## A table of minimum direct gaps for crystals that contain gallium

I calculated the minimum direct gaps of 16 crystals that contain gallium with PBE+D3. The program used was SIESTA. The results are collected in the table. The structures used here come from an earlier relaxation with PBE. The mean atomic mass is not a calculated result. It follows directly from the chemical formula.

| crystal | structure | minimum direct gap (eV) | mean atomic mass (u) |
|---|---|---|---|
| AlGaO3 | C2/m | 3.0 | 28.9 |
| GaAlN2 | Cm | 2.8 | 31.2 |
| Al2GaP3 | I-4m2 | 1.8 | 36.1 |
| BaLiGaF6 | P-31c | 6.1 | 36.4 |
| Ga2O3 | C2/m | 1.9 | 37.5 |
| Al2Ga3InN6 | P-4m2 | 1.5 | 38.5 |
| Al3GaIn2N6 | Cm | 1.5 | 38.7 |
| AlGa3S6 | Cm | 1.2 | 42.9 |
| AlGa4P5 | I-4 | 2.1 | 46.1 |
| GaP | zinc blende | 1.8 | 50.3 |
| GaIn3O6 | R3 | 1.2 | 51.0 |
| Ga5As3P2 | R3m | 0.7 | 63.5 |
| Ga3As2P | Cm | 0.6 | 65.0 |
| GaIn2P3 | I-4m2 | 0.7 | 65.4 |
| GaInAsP | P3m1 | 0.2 | 72.6 |
| AlGaIn2Se6 | Cm | 0.9 | 80.0 |

The table spans values of the minimum direct gap from 0.2 eV to 6.1 eV. The top value is found for BaLiGaF6. The bottom value is found for GaInAsP. Crystals with a larger minimum direct gap tend to have a lower mean atomic mass. This is a general trend and not a strict rule.

Comparing AlGa4P5 and Al2Ga3InN6 shows an exception. The minimum direct gap is larger for AlGa4P5 (2.1 eV) than for Al2Ga3InN6 (1.5 eV). The mean atomic mass, however, is higher for AlGa4P5 (46.1 u) than for Al2Ga3InN6 (38.5 u). The mean minimum direct gap differs between two groups. It is 0.5 eV for the 3 crystals that contain arsenic. It is 2.0 eV for the others.